### Crystals that contain lead and their band gap, effective electron mass and formation energy

The numbers below are calculated, not measured. They give band gap, effective electron mass and formation energy for 10 crystals that contain lead, from r2SCAN runs in the unnamed plane-wave code.

| crystal | band gap (eV) | electron mass (mₑ) | formation energy (eV/atom) |
|---|---|---|---|
| HgPbSeS (Pmm2) | 0.551 | 0.253 | -0.306 |
| ZnPbTe2 (R3m) | 0.805 | 0.411 | -0.384 |
| Cd2PbSe2S (I-4m2) | 1.427 | 0.280 | -0.637 |
| Cs2Pb2I5Br (I4/mmm) | 1.728 | 0.184 | -1.360 |
| TiSnPb2O6 (R3m) | 2.928 | 1.021 | -2.050 |
| Zr2Pb3O7 (I4/mmm) | 2.469 | 0.430 | -2.375 |
| Sr4SnPbO8 (C2/m) | 2.581 | 0.519 | -2.431 |
| ScTaPb2O6 (P2_1/c) | 3.030 | 0.355 | -2.597 |
| BaSrZrPbO6 (Pmmm) | 2.160 | 0.313 | -2.724 |
| ZrHfPb2O6 (Pmm2) | 2.623 | 0.333 | -2.727 |

The band gap ranges from 0.551 eV for HgPbSeS to 3.030 eV for ScTaPb2O6. If you sort by band gap, the formation energy mostly drops as you go. A larger band gap tends to mean a lower formation energy.

Compare TiSnPb2O6 with BaSrZrPbO6. TiSnPb2O6 has a larger band gap (2.928 eV against 2.160 eV). Its formation energy, though, is higher: -2.050 eV/atom against -2.724 eV/atom. Another case is ScTaPb2O6 against ZrHfPb2O6. With 3.030 eV against 2.623 eV, ScTaPb2O6 has the larger band gap. Even so, its formation energy is higher: -2.597 eV/atom for ScTaPb2O6 and -2.727 eV/atom for ZrHfPb2O6. I split the table. The 6 crystals that contain oxygen average 2.632 eV in band gap. The remaining ones average 1.128 eV.